**Point defects in crystals that contain platinum and their calculated change in volume per atom and density of states near the Fermi level**

This table covers 13 point defects in crystals that contain platinum. For each crystal it gives the change in volume per atom and density of states near the Fermi level. The values come from calculations with r2SCAN, run in VASP.

| crystal | crystal structure | defect | change in volume (%) | DOS within 0.4 eV of the Fermi level (states/eV per atom) |
|---|---|---|---|---|
| Pt | fcc | 3.7% Ni | -1.00 | 1.5 |
| InPt7 | Fm-3m | Cd-doped, cell of 64 atoms | -0.08 | 1.1 |
| PtRu5 | Pmmn | 10% Ni | -1.39 | 1.0 |
| LaPt5 | P6/mmm | 16.7% Ba | 0.57 | 0.6 |
| AlPt3 | Cu3Au type | Pb-doped, cell of 32 atoms | 2.18 | 0.6 |
| BaPtSb | P-6m2 | In-doped, cell of 24 atoms | 0.08 | 0.6 |
| PtSi | Pnma | 25% Zr | 7.58 | 0.4 |
| Al2Pt | antifluorite | 25% Zn | 0.20 | 0.3 |
| Al4CuPt | I422 | Sn-doped, cell of 24 atoms | 2.15 | 0.3 |
| In2Pt | antifluorite | 25% Sn | 6.68 | 0.3 |
| PtSn3P2 | P1 | 25% Ge | 1.56 | 0.3 |
| PdPtSi2 | Pmc2_1 | 25% Ge | 2.41 | 0.2 |
| Al3NiPt | P3m1 | Ga-doped, cell of 30 atoms | 2.16 | 0.2 |

- As a rule, a higher density of states near the Fermi level goes with a smaller change in volume per atom in this table.
- Compare Pb-doped AlPt3 with Al2Pt with 25% Zn. The density of states near the Fermi level is higher for Pb-doped AlPt3 (0.6 states/eV per atom against 0.3 states/eV per atom). The change in volume per atom is larger for Pb-doped AlPt3 (2.18 % against 0.20 %). This runs against the tendency.
- The largest change in volume per atom belongs to PtSi with 25% Zr. The smallest change in volume per atom belongs to PtRu5 with 10% Ni.